Calculated density and elastic constant C33 of crystals that contain indium

This table collects GFN1-xTB results for the density and elastic constant C33 of 18 crystals that contain indium. I performed the calculations with tblite 0.8.0. Unlike the other columns, the mean atomic mass requires no calculation and is derived from the formula alone.

| crystal | mean atomic mass (u) | density (g/cm³) | C33 (GPa) |
|---|---|---|---|
| Al2In5As3P4 (R3m) | 69.8 | 4.63 | 106.56 |
| AlGa2In3P6 (P3m1) | 58.1 | 4.01 | 145.51 |
| ScIn6BN8 (P-42m) | 53.5 | 6.36 | 139.66 |
| Al3Ga4InAs8 (R3m) | 67.1 | 4.81 | 98.63 |
| GaIn2P3 (P3m1) | 65.4 | 4.36 | 129.18 |
| In4AsP3 (R-3m) | 78.4 | 6.56 | 124.03 |
| In2AsP (P-4m2) | 83.9 | 5.11 | 77.10 |
| In4As3P (I-42m) | 89.4 | 5.36 | 69.85 |
| AlIn4P5 (R3m) | 64.1 | 4.19 | 117.31 |
| Ga2InAs3 (P3m1) | 79.8 | 5.40 | 107.33 |
| Ga5In2As7 (R3m) | 78.8 | 5.35 | 108.98 |
| Ga3In2P5 (R3m) | 59.4 | 4.16 | 139.41 |
| Ga2InP3 (P3m1) | 57.9 | 4.10 | 138.57 |
| In7As3P4 (R3m) | 82.3 | 5.03 | 97.21 |
| AlGaIn2P4 (P3m1) | 56.3 | 3.89 | 143.39 |
| Al3In2P5 (R3m) | 46.5 | 3.31 | 126.06 |
| Ga5InAs3P3 (P3m1) | 65.1 | 4.61 | 113.60 |
| Ga2In3As4P (R3m) | 81.5 | 5.33 | 108.27 |

A higher elastic constant C33 mostly goes along with a lower mean atomic mass in this set. An exception: AlGa2In3P6 has a higher elastic constant C33 than Al3In2P5 (145.51 GPa against 126.06 GPa), yet its mean atomic mass of 58.1 u is higher than the 46.5 u of Al3In2P5. Ga5In2As7 is a further exception: its elastic constant C33 is higher than that of Al3Ga4InAs8 (108.98 GPa against 98.63 GPa), yet its mean atomic mass is higher than that of Al3Ga4InAs8 (78.8 u against 67.1 u). I find the highest elastic constant C33 for AlGa2In3P6 and the lowest for In4As3P, at 145.51 GPa and 69.85 GPa respectively. Although the elastic constant C33 of In4AsP3 (124.03 GPa) is close to that of Al3In2P5 (126.06 GPa), their mean atomic masses differ markedly, at 78.4 u and 46.5 u.